### The maximum shift of a host atom and outward shift of the neighbours of germanium vacancies

This table brings together 16 germanium vacancies and their maximum shift of a host atom and outward shift of the neighbours. The numbers come from PET-OMat-S calculations run in UPET.

```
crystal	crystal structure	defect	max. shift of a host atom (Å)	mean outward shift of neighbours (Å)
Zr3Ge3N8	C2	Ge vacancy (site 2 of 2), cell of 27 atoms	1.082	0.24
Hf3Ge3N8	Imm2	Ge vacancy (5-fold site), cell of 27 atoms	0.755	0.56
Si7Ge2C	Cm	Ge vacancy (next to 2 Ge and 2 Si), cell of 29 atoms	0.614	-0.36
TiPdGe	P-62m	Ge vacancy (next to 3 Pd and 6 Ti), cell of 26 atoms	0.598	-0.06
HfGe2SnO8	C222	Ge vacancy, cell of 35 atoms	0.505	0.20
Si2Ge5C	P3m1	Ge vacancy (site 3 of 5), cell of 31 atoms	0.489	0.27
SiGe11	P3m1	Ge vacancy (site 4 of 11), cell of 35 atoms	0.378	-0.30
Ge4SN4O	Cm	Ge vacancy (4-fold site), cell of 29 atoms	0.352	0.09
Ge7Te4SeS2	Cm	Ge vacancy (site 3 of 7), cell of 41 atoms	0.350	0.31
SiGe	zinc blende	Ge vacancy, cell of 53 atoms	0.326	-0.33
SiGe15	P3m1	Ge vacancy (site 12 of 15), cell of 47 atoms	0.316	-0.29
Si9Ge	R3m	Ge vacancy, cell of 39 atoms	0.295	-0.22
WGe2	I4/mmm	Ge vacancy, cell of 26 atoms	0.261	-0.01
CoGe	P2_13	Ge vacancy, cell of 31 atoms	0.144	-0.03
Zr2SiGeS2	P-4m2	Ge vacancy, cell of 23 atoms	0.098	-0.04
Ti4Pt4SiGe3	Amm2	Ge vacancy (site 2 of 2), cell of 23 atoms	0.034	0.02
```

- The outward shift of the neighbours ranges from −0.36 Å for the Ge vacancy in Si7Ge2C up to 0.56 Å for the Ge vacancy in Hf3Ge3N8.
- Sorting by maximum shift of a host atom leaves the outward shift of the neighbours scattered without a clear pattern.
- If we split the table, the 3 crystals that contain nitrogen come to a mean outward shift of the neighbours of 0.30 Å, against −0.06 Å for all others.